**Calculated densities of states near the Fermi level for crystals that contain titanium**

The following table holds calculated values of the densities of states near the Fermi level for 9 crystals that contain titanium. The calculations were done with rSCAN in Quantum ESPRESSO. Before these calculations, the structures were relaxed with PBE. No calculation was needed for the mean atomic mass, since it follows from the formula.

| crystal | mean atomic mass (u) | DOS within 0.2 eV of the Fermi level (states/eV per atom) |
|---|---|---|
| TiCo (CsCl type) | 53.4 | 0.56 |
| Ti2NbVSi4 (Pmmm) | 44.0 | 0.53 |
| TiSi (Cmmm) | 38.0 | 0.52 |
| TiTa (Cmmm) | 114.4 | 1.68 |
| TiNi3Ru3W (Pmm2) | 88.9 | 0.91 |
| TiC (rock salt) | 29.9 | 0.13 |
| TiRh3 (Cu3Au type) | 89.1 | 0.86 |
| TiAgRu2 (Heusler) | 89.5 | 1.03 |
| TiZn3 (Cu3Au type) | 61.0 | 0.77 |

A tendency can be seen for the density of states near the Fermi level to be higher where the mean atomic mass is higher. This does not hold for TiRh3 and TiNi3Ru3W. The mean atomic mass of TiRh3 is higher (89.1 u against 88.9 u), but its density of states near the Fermi level is lower, at 0.86 states/eV per atom against 0.91 states/eV per atom. The highest density of states near the Fermi level in the table is found for TiTa (1.68 states/eV per atom), and the lowest for TiC (0.13 states/eV per atom).